# Crystals that contain calcium: formation energy, density and mean nearest-neighbour distance

Listed here are 11 crystals that contain calcium together with their formation energy, density and mean nearest-neighbour distance. The values were computed with SevenNet-l3i5 in SevenNet 0.13.0.

```
crystal               structure  formation energy (eV/atom)  density (g/cm³)  mean nearest-neighbour distance (Å)
CaLa2SnO6                   R-3                       -2.83              5.9                               2.1750
CaHf4Zn2SnO12              Immm                       -2.75              7.9                               2.1156
Ca2TiSnO6                P4/mmm                       -2.57              4.5                               2.1162
SrCaHfTiO6                F-43m                       -3.20              5.8                               2.1467
Ca3Zr2HfO9                 Cmmm                       -3.14              4.9                               2.1586
CaGeN2                    I-42d                       -0.67              4.3                               2.0225
Ca2BrN                     R-3m                       -1.47              3.5                               2.6318
CaHfRu2O6                   R32                       -1.85              7.5                               2.0314
Ca2AlBiO6                 Fm-3m                       -2.14              5.5                               2.0959
CaSbO3         cubic perovskite                       -1.81              4.8                               2.2565
CaZrNbPbO6                F-43m                       -2.50              6.2                               2.2158
```

A plot of the density against the mean nearest-neighbour distance for these crystals would show no clear trend. Among these crystals the mean nearest-neighbour distance is largest for Ca2BrN (2.6318 Å) and smallest for CaGeN2 (2.0225 Å). CaHf4Zn2SnO12 and Ca2AlBiO6 have nearly the same mean nearest-neighbour distance (2.1156 Å and 2.0959 Å) but clearly different values of density (7.9 g/cm³ and 5.5 g/cm³).